# Table of longitudinal speed of sound and volume per atom for crystals of space group P2/m

Here you find 9 crystals of space group P2/m with their longitudinal speed of sound and volume per atom, each calculated with MACE-MPA-0 in MACE 0.3.16.

```
crystal,longitudinal speed of sound (km/s),volume per atom (Å³)
Mg4SiSnO8,7.9,10.4
SiSn3O8,7.3,11.4
ScAlIn2N4,7.2,11.5
Ti3TaO8,7.1,11.1
YScInN3,7.0,13.2
ZrHf3O8,6.4,12.9
Ti2FeMo,6.2,14.8
SrZrNbPbO6,5.7,14.1
Co3PtTe4,3.8,19.1
```

You can see a tendency for the volume per atom to be smaller where the longitudinal speed of sound is higher. SiSn3O8 and Ti3TaO8 go against the tendency. The longitudinal speed of sound of SiSn3O8 is higher (7.3 km/s, compared with 7.1 km/s), and still its volume per atom is larger: 11.4 Å³ compared with 11.1 Å³. The volume per atom is largest for Co3PtTe4, at 19.1 Å³, and smallest for Mg4SiSnO8, at 10.4 Å³. Averaged over the 5 crystals that contain oxygen, the volume per atom comes to 12.0 Å³. The other crystals give a mean of 14.7 Å³.